# Table of effective hole mass and minimum direct gap for crystals that contain lead

Below are 15 crystals that contain lead with their effective hole mass and minimum direct gap. The values come from GLLB-SC calculations run in GPAW 26.7.0. The structures come from an earlier relaxation with rev-vdW-DF2. Unlike the other columns, the mean atomic mass needs no calculation. The formula fixes it. Whether all of these crystals can be made is not answered by such calculations. Some exist only on paper.

\begin{tabular}{lrrrr}
\hline
crystal & structure & hole mass (mₑ) & mean atomic mass (u) & minimum direct gap (eV) \\
\hline
SnPb3Br8 & P-6m2 & 2.079 & 114.96 & 4.2 \\
CaPbCl4 & P4/nmm & 1.937 & 64.85 & 5.8 \\
Sn3PbO4 & Cm & 1.885 & 78.42 & 2.7 \\
CdPbCl4 & P2/m & 1.506 & 76.90 & 5.6 \\
CdPbBr4 & P2/m & 1.242 & 106.54 & 4.6 \\
CdPbSe2 & R3m & 0.869 & 119.39 & 2.3 \\
PbI2 & R-3m & 0.869 & 153.67 & 3.7 \\
HgPbSe2 & R3m & 0.812 & 141.43 & 1.3 \\
Pb2SO & P-4m2 & 0.746 & 115.61 & 1.3 \\
PbZrO3 & P4mm & 0.706 & 69.28 & 4.6 \\
SrPbSbI & R3m & 0.593 & 135.87 & 2.2 \\
PbTiO3 & P4mm & 0.575 & 60.61 & 3.7 \\
Sn2Pb2Se3S & Pm & 0.401 & 115.10 & 1.6 \\
CdPb5S6 & Cmm2 & 0.316 & 111.73 & 1.3 \\
Ge3PbSe2S2 & Imm2 & 0.133 & 80.89 & 0.7 \\
\hline
\end{tabular}

Among these crystals, SnPb3Br8 has the largest effective hole mass (2.079 mₑ) and Ge3PbSe2S2 the smallest effective hole mass (0.133 mₑ). As a rule here, the effective hole mass is larger in crystals whose minimum direct gap is larger. Not every crystal fits. PbZrO3 has the larger minimum direct gap (4.6 eV, against 2.7 eV for Sn3PbO4) but the smaller effective hole mass (0.706 mₑ, against 1.885 mₑ). Of the crystals listed, 4 contain sulfur. Their mean effective hole mass is 0.399 mₑ, while the remaining crystals average 1.188 mₑ.